## Maximum zone-centre phonon frequency without LO shift and bulk modulus computed for crystals that contain gold

We collect here the maximum zone-centre phonon frequency without LO shift and bulk modulus of 10 crystals that contain gold. Each value was computed with MACE-MPA-0 using MACE 0.3.16.

```
crystal     structure  max. phonon at Γ, no LO shift (cm⁻¹)  bulk modulus (GPa)
Ca3Au8          Im-3m                                 160.0                41.7
Be4InAu3           R3                                 364.1               134.9
Sc2AgAu       Heusler                                 176.9                78.3
ScCrAu2O4       P-3m1                                 628.1               129.0
Au2PtSnO4       P-3m1                                 492.8               104.1
ZnAu2Sn2Pb        R3m                                 129.2                50.3
MgInAu2Sn       P-6m2                                 192.2                60.2
Mn2Ni4AuPd       Pmmm                                 238.4               162.5
CoCu2AuSn4       P2/m                                 209.2                78.3
Cu3Au5Sn8        C2/m                                 178.2                72.8
```

At 162.5 GPa, the bulk modulus of Mn2Ni4AuPd is the highest in the set. At 41.7 GPa, that of Ca3Au8 is the lowest. Where the bulk modulus is higher, the maximum zone-centre phonon frequency without LO shift is usually higher as well. Sc2AgAu runs against this tendency when compared with MgInAu2Sn. Its bulk modulus is higher, with 78.3 GPa as opposed to 60.2 GPa. Its maximum zone-centre phonon frequency without LO shift, however, is lower, with 176.9 cm⁻¹ as opposed to 192.2 cm⁻¹. Averaged over the 5 crystals that contain tin, the bulk modulus is 73.1 GPa. For the rest of the table the mean is 109.3 GPa. Calculations of this kind do not show whether all of these crystals can be made. Some of them exist only on paper.